# Lattice parameter a and formation energy for a set of crystals with the spinel structure that contain sulfur

We calculated the lattice parameter a and formation energy of 9 crystals with the spinel structure that contain sulfur with SevenNet-l3i5, using SevenNet. The results are given in the table.

| crystal | a (Å) | formation energy (eV/atom) |
|---|---|---|
| FeNi2S4 | 9.3771 | -0.39 |
| Mn2CdS4 | 10.4426 | -0.57 |
| Cr2FeS4 | 9.7420 | -0.58 |
| Mn2NiS4 | 9.6570 | -0.59 |
| Mn2ZnS4 | 9.7991 | -0.62 |
| Cr2CdS4 | 10.3257 | -0.72 |
| Ti2FeS4 | 10.0068 | -1.06 |
| Lu2HgS4 | 11.1507 | -1.53 |
| Lu2MgS4 | 11.0014 | -1.90 |

Of all entries, Lu2HgS4 has the largest lattice parameter a (11.1507 Å). FeNi2S4 has the smallest (9.3771 Å). The formation energy tends to fall as the lattice parameter a rises. Compare Mn2CdS4 and Mn2ZnS4. The lattice parameter a is 10.4426 Å for Mn2CdS4 and 9.7991 Å for Mn2ZnS4. The formation energy of Mn2CdS4, -0.57 eV/atom, is nevertheless higher than that of Mn2ZnS4, -0.62 eV/atom. Averaged over the 3 crystals that contain iron, the lattice parameter a is 9.7086 Å. The other crystals average 10.3961 Å.